For 12 crystals that contain aluminium, the densities given below were calculated at the PBEsol+D3 level using GPAW. The values of mean atomic mass derive from the composition, not from the calculations.

\begin{tabular}{lrrr}
\hline
crystal & structure & density (g/cm³) & mean atomic mass (u) \\
\hline
AlRh & CsCl type & 8.35 & 64.9 \\
AlPt & CsCl type & 13.17 & 111.0 \\
KAlO3 & cubic perovskite & 3.45 & 22.8 \\
Ti3Al & P-6m2 & 4.43 & 42.6 \\
AlRu & CsCl type & 8.23 & 64.0 \\
TiAl3 & Pmm2 & 3.46 & 32.2 \\
AlAu & CsCl type & 11.83 & 112.0 \\
TiAl & CsCl type & 4.07 & 37.4 \\
Al3Cu & P4/mmm & 4.17 & 36.1 \\
AlCo3 & Cu3Au type & 7.90 & 50.9 \\
Al3Cu2 & P-3m1 & 4.88 & 41.6 \\
Al2Cu & P4/mmm & 4.19 & 39.2 \\
\hline
\end{tabular}

The highest density in the table belongs to AlPt (13.17 g/cm³). The lowest belongs to KAlO3 (3.45 g/cm³). In general, the mean atomic mass is higher where the density is higher, although the trend is not strict. The tendency does not hold for AlPt and AlAu. Although AlPt has a higher density (13.17 g/cm³, against 11.83 g/cm³ for AlAu), its mean atomic mass of 111.0 u is lower than the 112.0 u of AlAu. That AlAu is less dense than AlPt while having heavier atoms is explained by the volume per atom alone. It amounts to 15.72 Å³ for AlAu, whereas AlPt has 14.00 Å³. The 3 crystals that contain titanium have a mean density of 3.99 g/cm³, compared with 7.35 g/cm³ for the rest.